# Crystals that contain arsenic: band gap and Young's modulus

The following table contains calculated values: the band gap and Young's modulus of 7 crystals that contain arsenic, obtained with GFN1-xTB in tblite 0.8.0.

\begin{tabular}{lrrr}
\hline
crystal & structure & band gap (eV) & Young's modulus (GPa) \\
\hline
B6AsN5 & P31m & 4.6 & 612 \\
B3As2N & Cmc2\_1 & 2.8 & 410 \\
B5As2P3 & R3m & 1.7 & 313 \\
B5As2N3 & Imm2 & 1.4 & 460 \\
B6AsP2N3 & P31m & 0.7 & 378 \\
BAs & P-6m2 & 0.4 & 94 \\
B3SbAs2N2 & P3m1 & 0.0 & 99 \\
\hline
\end{tabular}

As the Young's modulus increases, the band gap mostly increases too. B5As2N3 and B3As2N form an exception: with Young's modulus values of 460 GPa and 410 GPa, the band gap of B5As2N3 (1.4 eV) is smaller than that of B3As2N (2.8 eV). Of the crystals listed, B6AsN5 has the highest Young's modulus, 612 GPa, and BAs the lowest, 94 GPa.